The table lists the volume per atom, longitudinal speed of sound and Poisson's ratio of 10 crystals that contain manganese, calculated with MACE-MPA-0 in MACE 0.3.16. The mean atomic mass is not a calculated result but follows from the formula.

| crystal | structure | volume per atom (Å³) | longitudinal speed of sound (km/s) | Poisson's ratio | mean atomic mass (u) |
|---|---|---|---|---|---|
| MnFeCo | Fmm2 | 11.19 | 4.679 | 0.21 | 56.57 |
| Sr2ScMnO5F | Pmmm | 12.92 | 6.970 | 0.22 | 37.41 |
| Mn5Fe3Co4 | Pmmm | 10.97 | 5.118 | 0.19 | 56.50 |
| Mn3AlC | Pm-3m | 11.29 | 7.019 | 0.25 | 40.76 |
| MnCoB2 | P2_1/m | 7.83 | 7.536 | 0.22 | 33.87 |
| Sr2MnInO5F | Pmmm | 13.53 | 5.986 | 0.25 | 44.40 |
| Mn3CoIr2Ge6 | Cmmm | 15.57 | 5.029 | 0.28 | 87.00 |
| MnCdO2 | R3m | 15.57 | 4.646 | 0.41 | 49.84 |
| MnFeS2O8 | C2/m | 12.77 | 5.404 | 0.28 | 25.24 |
| Mn2ZnIn8Cu | P422 | 21.06 | 3.243 | 0.33 | 96.45 |

- MnCdO2 tops the table in Poisson's ratio with 0.41, while Mn5Fe3Co4 is at the bottom with 0.19.
- In most cases, a crystal with a higher Poisson's ratio also has a larger volume per atom.
- Mn3AlC goes against this: its Poisson's ratio is higher than that of Sr2ScMnO5F (0.25 against 0.22), yet its volume per atom is smaller (11.29 Å³ against 12.92 Å³).